### Crystals of space group P4mm: elastic constant C33, elastic constant C13 and volume per atom

Here we compare 6 crystals of space group P4mm. We calculate their elastic constant C33, elastic constant C13 and volume per atom with PBE, using GPAW 26.7.0.

```
crystal    C33 (GPa)  C13 (GPa)  volume per atom (Å³)
CsTlBrCl          17        4.3                  43.1
Rb2Na2PBr         19       10.4                  34.1
K2Ca2BiAs         31       13.3                  37.7
K2Ca2SbAs         33       14.4                  36.7
PbTiO3            45       46.5                  14.1
Ba2TiPbO6        132       64.5                  14.9
```

The volume per atom ranges from 14.1 Å³ for PbTiO3 to 43.1 Å³ for CsTlBrCl. On the whole, the crystals with the higher elastic constant C33 have the smaller volume per atom. Compare K2Ca2BiAs and Rb2Na2PBr. The elastic constant C33 of K2Ca2BiAs is higher, 31 GPa against 19 GPa, but its volume per atom is larger: 37.7 Å³ against 34.1 Å³.